This table gives electron affinity and energy above the bulk for 8 sheets that contain oxygen. They were computed in SIESTA at the vdW-DF-C09 level.

\begin{tabular}{lrrr}
\hline
crystal & form & electron affinity (eV) & energy above the bulk (J/m²) \\
\hline
PtO2 & 4 layers & 5.865 & 0.65 \\
Na2SnH6O6 & 2 layers & 2.231 & 0.63 \\
SnO & 2 layers & 3.450 & 0.62 \\
ZnMoO4 & 2 layers & 5.145 & 0.55 \\
PbO & 4 layers & 2.738 & 0.45 \\
MgPb3O4 & 2 layers & 1.896 & 0.42 \\
YIO & 2 layers & 2.894 & 0.34 \\
CrClO & 2 layers & 5.025 & 0.32 \\
\hline
\end{tabular}

No clear connection between the electron affinity and the energy above the bulk appears in these data.